**A table of crystals of space group Pm and their bulk modulus, Young's modulus and Poisson's ratio**

For a first look at crystals of space group Pm, the table shows the bulk modulus, Young's modulus and Poisson's ratio of 10 of them, as calculated with PET-OMAD-S in UPET.

```
crystal      bulk modulus (GPa)  Young's modulus (GPa)  Poisson's ratio
TaNbW2S8                     33                    121          −0.1172
Si8GeC7                     184                    335           0.1948
HfTi2VSi8                   137                    227           0.2238
HfSi7C8                     198                    297           0.2504
Ga7BN8                      195                    286           0.2558
HfTa3Si4                    176                    230           0.2828
Hg2Pb6Se5S3                  33                     42           0.2883
Zn2Pb6Se5S3                  44                     50           0.3119
Cd2Pb6Se5S3                  55                     56           0.3301
Mg6Te3Se2S                   41                     36           0.3541
```

Crystals with a higher Young's modulus mostly have a higher bulk modulus as well. Here is one case that does not fit: the Young's modulus is 121 GPa for TaNbW2S8 and 50 GPa for Zn2Pb6Se5S3, while the bulk modulus is 33 GPa for TaNbW2S8 and 44 GPa for Zn2Pb6Se5S3, so TaNbW2S8 has the lower bulk modulus of the two.